For 9 point defects in crystals that contain aluminium, the maximum gap near the Fermi level and maximum atomic spin moment given below were calculated with PBE+D3 using GPAW 26.7.0. A relaxation with PBEsol preceded these calculations and supplied the crystal structures.

```
crystal     crystal structure                                                                defect  max. gap near the Fermi level (eV)  max. spin moment of an atom (μB)
Al2Ga2GeO8                 Cm                            Ga vacancy (4-fold site), cell of 25 atoms                                 2.7                              0.42
Al2Ga2SiO8               C2/m                                          Al vacancy, cell of 25 atoms                                 3.5                              0.40
AlGaO3                     R3                            Ga vacancy (6-fold site), cell of 39 atoms                                 3.9                              0.18
AlN                  wurtzite  C-doped, +0.75% biaxial strain in the (0001) plane, cell of 36 atoms                                 3.3                              0.18
LiAlO2                   R-3m                                          Al vacancy, cell of 27 atoms                                 6.3                              0.24
Al2O3                    R-3c                                          Al vacancy, cell of 39 atoms                                 5.8                              0.26
Al3GaO6                    R3                            Al vacancy (site 3 of 3), cell of 39 atoms                                 4.6                              0.25
LuAl3O6                    R3                                            Hg-doped, cell of 40 atoms                                 3.6                              0.12
AlInHgTe4                 I-4                                   Te-on-In antisite, cell of 35 atoms                                 0.5                              0.15
```

No consistent trend connects the maximum atomic spin moment with the maximum gap near the Fermi level in this table.